# Calculation of mean nearest-neighbour distance and lattice parameter c for crystals of the WC type

For 11 crystals of the WC type, the mean nearest-neighbour distance and lattice parameter c were calculated with PBEsol using VASP, and the values are given below.

| crystal | mean nearest-neighbour distance (Å) | c (Å) |
|---|---|---|
| NiAg | 2.6742 | 4.359 |
| ZrHf | 3.1236 | 5.064 |
| TaCo | 2.6166 | 4.095 |
| CdAg | 2.9161 | 4.698 |
| CdAu | 2.8880 | 4.590 |
| AlRh | 2.5403 | 3.832 |
| LuMg | 3.2798 | 5.509 |
| TiNb | 2.8721 | 4.832 |
| AlCo | 2.4420 | 3.755 |
| VAl | 2.6966 | 4.376 |
| RhRu | 2.6445 | 4.282 |

A tendency is seen for the mean nearest-neighbour distance to rise with the lattice parameter c: a larger lattice parameter c mostly goes with a larger mean nearest-neighbour distance. Against the trend, a larger lattice parameter c is found for TiNb than for CdAg (4.832 Å and 4.698 Å), whereas the mean nearest-neighbour distance of TiNb is smaller: 2.8721 Å, compared with 2.9161 Å. The smallest mean nearest-neighbour distance was calculated for AlCo and the largest for LuMg, with values of 2.4420 Å and 3.2798 Å respectively.